Computed effective electron mass and mean nearest-neighbour distance in sheets that contain tellurium

Here I collect 9 sheets that contain tellurium together with their effective electron mass and mean nearest-neighbour distance. All values come from my own rev-vdW-DF2 calculations in Quantum ESPRESSO.

```
crystal              form  electron mass (mₑ)  mean nearest-neighbour distance (Å)
Ge4TeSeS2        2 layers               0.209                                2.522
InSiTe3      single layer               0.337                                2.591
MoTe2        single layer               0.581                                2.727
WTe2         single layer               0.317                                2.735
In2TeSe          2 layers               0.137                                2.766
HgPbTe2      single layer               0.058                                2.913
Ge2BiSb3Te8  single layer               0.094                                2.964
GeBi2Te4     single layer               0.102                                3.038
Bi3SbTe6         2 layers               0.083                                3.081
```

The effective electron mass ranges from 0.058 mₑ for HgPbTe2 up to 0.581 mₑ for MoTe2. As a rough rule, the larger the mean nearest-neighbour distance, the smaller the effective electron mass, with some exceptions. Compare MoTe2 and Ge4TeSeS2. The mean nearest-neighbour distance is 2.727 Å for MoTe2 and 2.522 Å for Ge4TeSeS2, the effective electron mass 0.581 mₑ and 0.209 mₑ. Here the crystal with the larger mean nearest-neighbour distance has the larger effective electron mass, contrary to the trend. If I average the effective electron mass over the 3 crystals that contain bismuth, I get 0.093 mₑ. For the rest the mean is 0.273 mₑ.